### Calculated density of states near the Fermi level and work function of films that contain hafnium

Calculated values of density of states near the Fermi level and work function for 21 films that contain hafnium follow. Method: PBEsol. Program: SIESTA. The structures used here were first relaxed with PBE.

| crystal | crystal structure | film | DOS within 0.2 eV of the Fermi level (states/eV per atom) | work function (eV) |
|---|---|---|---|---|
| Hf2TaC3(001) | I4/mmm | 20.6 Å | 0.21 | 3.380 |
| ZrHf2CN2(10-10) | P-3m1 | 11.3 Å | 0.28 | 3.413 |
| HfSi2(110) | – | 11 Å, Hf at the surface | 0.35 | 3.026 |
| HfTaNbC3(001) | – | 10 Å, Nb at the surface | 0.35 | 4.067 |
| ZrHf5N6(100) | C2/m | 14.5 Å | 0.36 | 3.146 |
| HfTiCN(11-20) | R3m | 9.5 Å | 0.40 | 3.097 |
| Hf2NbSi6(110) | – | 11 Å, Nb at the surface | 0.45 | 3.647 |
| ZrHf2MoC4(010) | C2/m | 4.9 Å | 0.46 | 3.481 |
| Hf5C2N3(100) | R-3m | 8.3 Å | 0.46 | 4.535 |
| HfTi2N3(110) | I4/mmm | 8.7 Å | 0.47 | 2.458 |
| HfWN2(11-20) | P-6m2 | 8.8 Å | 0.47 | 3.930 |
| HfTiN2(110) | P4/mmm | 8.8 Å | 0.50 | 2.286 |
| Hf4N3(100) | I4/mmm | 6.8 Å | 0.51 | 2.446 |
| HfTaNb2N4(11-20) | P3m1 | 6.0 Å | 0.61 | 3.567 |
| Hf6C5(110) | C2/m | 4.7 Å | 0.70 | 2.570 |
| HfNi2Si2(100) | I4/mmm | 5.6 Å | 0.76 | 4.495 |
| Hf4CuAuPt2(110) | – | 9 Å, Au at the surface | 0.86 | 3.766 |
| Hf4CN(100) | Cmmm | 3.8 Å | 0.93 | 3.499 |
| Hf2Ag(100) | I4/mmm | 8.0 Å | 1.00 | 3.070 |
| HfOs2(10-10) | P6_3/mmc | 13.5 Å | 1.14 | 3.780 |
| Hf2Nb3(010) | Fmmm | 7.4 Å | 1.55 | 4.035 |

Sorting by the work function gives no recognizable order in the density of states near the Fermi level. Range of the work function: from 2.286 eV for HfTiN2(110) to 4.535 eV for Hf5C2N3(100).